Shown below are 16 crystals of space group I4/mmm with their Poisson's ratio and elastic constant C11. All values were calculated with PET-OMat-S using UPET.

| crystal | Poisson's ratio | C11 (GPa) |
|---|---|---|
| Sc4InN5 | 0.216 | 382.6 |
| Sn5Te4S | 0.253 | 62.5 |
| Mg3H2Cl4 | 0.268 | 49.8 |
| ThNi2Si2 | 0.290 | 242.6 |
| SrMnPb2 | 0.296 | 53.9 |
| ThRu2Ge2 | 0.304 | 242.8 |
| TiGa5Fe2 | 0.314 | 156.0 |
| BaMnPb2 | 0.319 | 47.4 |
| Fe2PdPt5 | 0.321 | 327.2 |
| LaC2 | 0.348 | 126.5 |
| ScPd7As2 | 0.358 | 179.8 |
| InCo2Ni | 0.361 | 195.8 |
| Zr2Ta3N5 | 0.366 | 386.6 |
| TaAl2Co | 0.381 | 167.6 |
| CaMnPb2 | 0.385 | 65.2 |
| Ni2RuSi6 | 0.392 | 207.0 |

Knowing the elastic constant C11 of a crystal in this table says little about its Poisson's ratio.